Screening of crystals that contain cadmium by density, mean nearest-neighbour distance and band gap

We ran MS2 calculations in GPAW for 18 crystals that contain cadmium. The table gives the resulting density, mean nearest-neighbour distance and band gap for each of them.

```
crystal                   density (g/cm³)  mean nearest-neighbour distance (Å)  band gap (eV)
KCdF3 (cubic perovskite)              4.1                                2.382            3.3
MgCdSe2 (P3m1)                        4.5                                2.595            1.8
CdZnS2 (P-4m2)                        4.5                                2.398            1.8
BeCdSeS (R3m)                         4.6                                2.238            2.3
Zn5CdSe2S4 (P3m1)                     4.7                                2.364            1.7
Zn3Cd2HgS6 (Pm)                       5.0                                2.400            1.4
CdAsP (I2_12_12_1)                    5.2                                2.422            0.8
CdPbS2 (P-4m2)                        5.3                                2.631            1.3
CdSe (wurtzite)                       5.6                                2.644            1.0
Cd2TeSe (P3m1)                        5.7                                2.689            0.6
Cd2TeSe (R3m)                         5.7                                2.687            0.5
Cd3Te2Se (P3m1)                       5.8                                2.727            0.6
CaCd2As2 (P-3m1)                      5.8                                2.770            0.5
CdAs2 (I4_122)                        5.9                                2.525            0.6
BaCd2As2 (P-3m1)                      6.3                                2.850            0.5
CdF2 (fluorite)                       6.4                                2.332            3.3
CdTe (NiAs type)                      7.3                                3.011            0.0
CdO (rock salt)                       8.2                                2.348            0.0
```

The density and the band gap pull in opposite directions. A higher density usually means a smaller band gap. Compare CdF2 with CdAsP: the density is higher for CdF2 (6.4 g/cm³ against 5.2 g/cm³), while the band gap is larger (3.3 eV against 0.8 eV). Of all the crystals, 4 contain tellurium. Their mean band gap is 0.4 eV, against 1.4 eV for the remaining ones.